### Point defects in crystals that contain yttrium compared by outward shift of the neighbours, defect formation energy and maximum shift of a host atom

Take 17 point defects in crystals that contain yttrium. Their outward shift of the neighbours, defect formation energy and maximum shift of a host atom, as listed below, were obtained from MACE-MPA-0 calculations in MACE.

```
crystal      crystal structure                                              defect  mean outward shift of neighbours (Å)  defect formation energy (eV)  max. shift of a host atom (Å)
YRh3C                    Pm-3m                         C vacancy, cell of 39 atoms                                 0.000                           0.1                           0.05
Y2Sc4O9                     R3    Sc-on-Y antisite (7-fold site), cell of 60 atoms                                -0.105                           0.2                           0.16
YMgAg                    P-62m                  Ag-on-Y antisite, cell of 27 atoms                                -0.075                           1.0                           0.23
YSc3AlInAs6               Pmm2          As vacancy (site 3 of 6), cell of 23 atoms                                -0.213                           1.6                           0.90
YIn2N3                   P-3m1  N vacancy (next to 3 In and 3 Y), cell of 23 atoms                                 0.022                           2.0                           0.09
YAuSn             half-Heusler                 Sn-on-Au antisite, cell of 24 atoms                                 0.145                           2.3                           0.16
YGa3                  P6_3/mmc                  Y-on-Ga antisite, cell of 24 atoms                                 0.045                           3.0                           0.34
Y3InN4                    Cmmm                        In vacancy, cell of 31 atoms                                 0.162                           3.0                           0.17
YSc2N3                    P2/m           N vacancy (site 3 of 4), cell of 23 atoms                                 0.100                           3.2                           0.14
YB2                     P6/mmm                         Y vacancy, cell of 23 atoms                                 0.001                           3.7                           0.03
RbYS2                     R-3m                         S vacancy, cell of 27 atoms                                 0.207                           4.1                           0.21
Y3ZnTlP4                 P-43m                         Y vacancy, cell of 35 atoms                                 0.227                           4.7                           0.29
Y2Al3N5                   R-3m                         Y vacancy, cell of 39 atoms                                 0.075                           4.8                           0.15
YSc4N5                    C2/m          Sc vacancy (site 2 of 2), cell of 49 atoms                                 0.183                           7.5                           0.22
YSc2AlN4                   R3m          Sc vacancy (site 2 of 2), cell of 31 atoms                                 0.126                           7.9                           0.15
LaYO3                     P2/m                        La vacancy, cell of 29 atoms                                 0.369                           9.6                           1.88
YScTa2O8                    P2          Ta vacancy (site 1 of 2), cell of 23 atoms                                 0.403                          17.6                           0.96
```

The Ta vacancy in YScTa2O8 has the highest defect formation energy here, 17.6 eV. The C vacancy in YRh3C has the lowest, 0.1 eV. Put the outward shift of the neighbours next to the defect formation energy. Where the outward shift of the neighbours is larger, the defect formation energy is mostly higher as well. The Sn-on-Au antisite in YAuSn and the Y vacancy in YB2 break the pattern. The outward shift of the neighbours of the Sn-on-Au antisite in YAuSn is larger: 0.145 Å against 0.001 Å. But its defect formation energy is lower: 2.3 eV against 3.7 eV. Look at the 3 crystals that contain oxygen. On average their defect formation energy is 9.1 eV. For the rest it is 3.5 eV.